So what we're looking at is bulk modulus and Young's modulus for 11 crystals of space group Cm, all calculated with MACE-MPA-0 in MACE.

```json
[
  {"crystal": "TaNb3As4", "bulk modulus (GPa)": 185, "Young's modulus (GPa)": 265.77},
  {"crystal": "Fe3NiB4", "bulk modulus (GPa)": 233, "Young's modulus (GPa)": 352.98},
  {"crystal": "ZnCdSn2O6", "bulk modulus (GPa)": 100, "Young's modulus (GPa)": 137.23},
  {"crystal": "TaNb2AlCo8", "bulk modulus (GPa)": 226, "Young's modulus (GPa)": 223.77},
  {"crystal": "Ta3NbC5", "bulk modulus (GPa)": 225, "Young's modulus (GPa)": 351.77},
  {"crystal": "Cu4SeSO10", "bulk modulus (GPa)": 62, "Young's modulus (GPa)": 48.59},
  {"crystal": "In6Sb3As2P", "bulk modulus (GPa)": 42, "Young's modulus (GPa)": 42.96},
  {"crystal": "Si11Ge3C2", "bulk modulus (GPa)": 73, "Young's modulus (GPa)": 98.60},
  {"crystal": "Mg2ZnCd2O5", "bulk modulus (GPa)": 100, "Young's modulus (GPa)": 86.74},
  {"crystal": "NiAuPdPt", "bulk modulus (GPa)": 166, "Young's modulus (GPa)": 126.18},
  {"crystal": "MnZn5O6", "bulk modulus (GPa)": 127, "Young's modulus (GPa)": 97.66}
]
```

The Young's modulus spans from 42.96 GPa for In6Sb3As2P up to 352.98 GPa for Fe3NiB4. So Young's modulus and bulk modulus tend to rise together, and a higher Young's modulus generally means a higher bulk modulus.

Against the trend, ZnCdSn2O6 has a higher Young's modulus than MnZn5O6, 137.23 GPa against 97.66 GPa, and a bulk modulus that is lower, 100 GPa against 127 GPa. The 3 crystals that contain niobium have a mean Young's modulus of 280.44 GPa, and the rest have one of 123.87 GPa.

Calculations of this kind do not show whether all of these crystals can be made, and some of them exist only on paper.